### How crystals that contain tellurium compare in transverse speed of sound, minimum optical phonon frequency and Young's modulus

The transverse speed of sound, minimum optical phonon frequency and Young's modulus of 6 crystals that contain tellurium fill the table below. None of these numbers is measured. UPET 0.3.1 computes them all with PET-OMat-S.

| crystal | transverse speed of sound (km/s) | min. optical phonon at Γ (cm⁻¹) | Young's modulus (GPa) |
|---|---|---|---|
| CrCoTe4 (P2_1/c) | 2.68 | 75.38 | 135.55 |
| KNaTe (P4/nmm) | 1.78 | 59.37 | 23.42 |
| Zn2HgTe3 (P1) | 1.60 | 20.40 | 45.90 |
| LuTlTe2 (R-3m) | 1.55 | 37.08 | 46.25 |
| SnSb2Te2Se2 (R-3m) | 1.61 | 35.74 | 44.29 |
| NaInTe2 (R-3m) | 1.69 | 52.61 | 38.12 |

Where the transverse speed of sound is higher, the minimum optical phonon frequency tends to be higher too. The trend does not hold for Zn2HgTe3 and LuTlTe2. The transverse speed of sound of Zn2HgTe3 (1.60 km/s) exceeds that of LuTlTe2 (1.55 km/s), while the minimum optical phonon frequency of Zn2HgTe3 (20.40 cm⁻¹) is lower than the 37.08 cm⁻¹ of LuTlTe2.